Calculated formation energy, density and mean nearest-neighbour distance of crystals of three elements

This table collects MACE-MPA-0 results for the formation energy, density and mean nearest-neighbour distance of 9 crystals of three elements. I performed the calculations with MACE.

```
crystal,structure,formation energy (eV/atom),density (g/cm³),mean nearest-neighbour distance (Å)
AgSbTe2,P4_2/mmc,0.000,7.0,3.04
CoCuPd,P-3m1,0.108,9.7,2.60
AlCu2Ru,P4/mmm,0.028,8.2,2.57
Hf2TiN3,I4/mmm,-1.795,11.1,2.19
HfTi2O6,I4/mmm,-3.157,6.9,2.12
Zn3CdO4,Pm,-1.443,5.8,2.02
In2Ge2O7,Fd-3m,-1.765,6.7,1.97
HfSi7C8,P3m1,-0.168,4.3,1.92
NbSiO4,P2,-2.601,2.8,1.71
```

I find the highest density for Hf2TiN3 and the lowest for NbSiO4, at 11.1 g/cm³ and 2.8 g/cm³ respectively. Crystals with a larger mean nearest-neighbour distance tend to have a higher density as well.

An exception is found for AgSbTe2 and Hf2TiN3: the mean nearest-neighbour distance of AgSbTe2 is larger (3.04 Å against 2.19 Å), yet its density is lower (7.0 g/cm³ against 11.1 g/cm³). Averaged over the 4 crystals that contain oxygen, the density is 5.5 g/cm³. The remaining crystals average 8.1 g/cm³.